### Crystals of three elements and their density, volume per atom and formation energy

This section reports the density, volume per atom and formation energy of 8 crystals of three elements. The values were computed at the PET-OMat-S+D3(BJ) level using UPET. The mean atomic mass is not a calculated result. It follows directly from the chemical formula.

```
crystal,mean atomic mass (u),density (g/cm³),volume per atom (Å³),formation energy (eV/atom)
TiCoBi (half-Heusler),105,9.9,17.6,-0.324
Ba3SrS6 (Imm2),69,4.2,27.4,-1.788
MgGeN2 (Pna2_1),31,4.4,11.8,-0.746
HfGe2N4 (spinel),54,8.0,11.2,-0.523
MgGeSb2 (Pna2_1),85,4.5,31.2,0.011
MgSiN2 (R-3m),20,4.0,8.3,-1.152
Ga3In2As5 (Imm2),81,5.4,25.1,-0.226
CrSiTe3 (R-3),93,5.9,25.9,-0.198
```

Crystals with a higher formation energy tend to have a higher mean atomic mass as well. MgGeN2 and Ba3SrS6 run against this tendency. MgGeN2 has the higher formation energy (−0.746 eV/atom against −1.788 eV/atom), yet its mean atomic mass is lower (31 u against 69 u).

MgGeSb2 and TiCoBi form a second exception. MgGeSb2 has the higher formation energy of the two, at 0.011 eV/atom against −0.324 eV/atom. Its mean atomic mass, however, is lower than that of TiCoBi, at 85 u against 105 u. The formation energy ranges from −1.788 eV/atom for Ba3SrS6 to 0.011 eV/atom for MgGeSb2.